### The longitudinal speed of sound, volume per atom and Debye temperature of crystals of space group P2_1

The longitudinal speed of sound, volume per atom and Debye temperature of 8 crystals of space group P2_1 were calculated with PET-OMAD-S by means of UPET. The values are reported in the table below.

| crystal | longitudinal speed of sound (km/s) | volume per atom (Å³) | elastic Debye temperature (K) |
|---|---|---|---|
| HfWO4 | 5.9 | 10.8 | 469.7 |
| WMoGe2 | 5.5 | 15.1 | 407.5 |
| Re2SiGe | 5.1 | 14.0 | 365.3 |
| Cu3PS4 | 5.1 | 17.3 | 298.4 |
| TiPtSiGe | 4.8 | 15.7 | 302.9 |
| ZnH4SN2 | 4.4 | 9.9 | 392.4 |
| Pd2TeSe2S | 3.2 | 22.8 | 213.8 |
| GaInSeS | 3.2 | 22.6 | 223.2 |

As a rule, though not without exceptions, the crystals with the larger volumes per atom are those with the lower Debye temperatures. The tendency does not hold for HfWO4 and ZnH4SN2. Here HfWO4 has the larger volume per atom (10.8 Å³, against 9.9 Å³ for ZnH4SN2), but its Debye temperature, 469.7 K, is higher than the 392.4 K found for ZnH4SN2.

Some of these crystals exist only on paper, and calculations of this kind do not show which of them can be made.